Films with (101) faces: calculated density of states near the Fermi level and work function

We calculated the density of states near the Fermi level and work function of 6 films with (101) faces with WC as implemented in SIESTA, and the table that follows reports the values obtained. The geometries entering the calculations had been obtained earlier by relaxation with r2SCAN.

| crystal | crystal structure | film | DOS within 0.2 eV of the Fermi level (states/eV per atom) | work function (eV) |
|---|---|---|---|---|
| VO2(101) | rutile | 4.8 Å | 0.23 | 5.060 |
| BaRh2As2(101) | I4/mmm | 3.8 Å | 1.14 | 4.003 |
| Nb8Ru(101) | I4/mmm | 12.3 Å | 0.95 | 3.230 |
| Zr2Fe(101) | I4/mcm | 8.3 Å | 1.28 | 3.203 |
| Zr2Rh(101) | I4/mcm | 4.2 Å | 1.22 | 3.070 |
| Sc3AlCu2(101) | P4/mmm | 9.2 Å | 1.18 | 2.984 |

At the upper end of the work function values stands VO2(101) with 5.060 eV, and at the lower end stands Sc3AlCu2(101) with 2.984 eV. As a rule, though not without exceptions, the crystals with a larger work function are those with a lower density of states near the Fermi level. An exception to the trend appears when Zr2Fe(101) is compared with Sc3AlCu2(101). The work function of Zr2Fe(101), 3.203 eV, is larger than that of Sc3AlCu2(101), 2.984 eV, and still its density of states near the Fermi level is higher, 1.28 states/eV per atom against 1.18 states/eV per atom.